### Mean nearest-neighbour distance, band gap and density of crystals of four elements from calculation

Calculations with r2SCAN+D3(BJ) in the unnamed plane-wave code provided the mean nearest-neighbour distance, band gap and density of the 12 crystals of four elements listed here. The column with the mean atomic mass follows from the formula alone.

```
crystal      structure  mean nearest-neighbour distance (Å)  band gap (eV)  mean atomic mass (u)  density (g/cm³)
H4SeC9N2          C2/m                               1.2571           0.00                  13.7            2.171
SnH9C3Br        P2_1/m                               1.2697           4.89                  17.4            2.377
Li2VO2F           C2/m                               1.9704           0.00                  19.3            3.949
AlGa2Ag3O6        C2/m                               1.9730           1.42                  48.8            7.043
CaCuSn2O4         P4mm                               2.1012           0.00                  50.6            5.813
ZrHf2TiO8          R3m                               2.1257           2.35                  52.0            8.327
Sr2HfSnO6         I4/m                               2.1616           5.05                  56.8            7.071
LiNbNCl          P-6m2                               2.2473           0.00                  37.3            4.779
GaInAsP             Cm                               2.4487           0.79                  72.6            5.060
BaSnTeO2        P4/mmm                               2.5109           0.00                  83.1            6.337
ZnCd3Te2Se2       Cmm2                               2.5900           1.03                 102.0            5.699
LiInAuSn         F-43m                               2.9602           0.00                 109.4            9.094
```

Crystals with a higher mean atomic mass mostly have a larger mean nearest-neighbour distance as well. The tendency fails for CaCuSn2O4 and LiNbNCl. Although CaCuSn2O4 has the higher mean atomic mass, 50.6 u against 37.3 u, its mean nearest-neighbour distance of 2.1012 Å is smaller than the 2.2473 Å of LiNbNCl.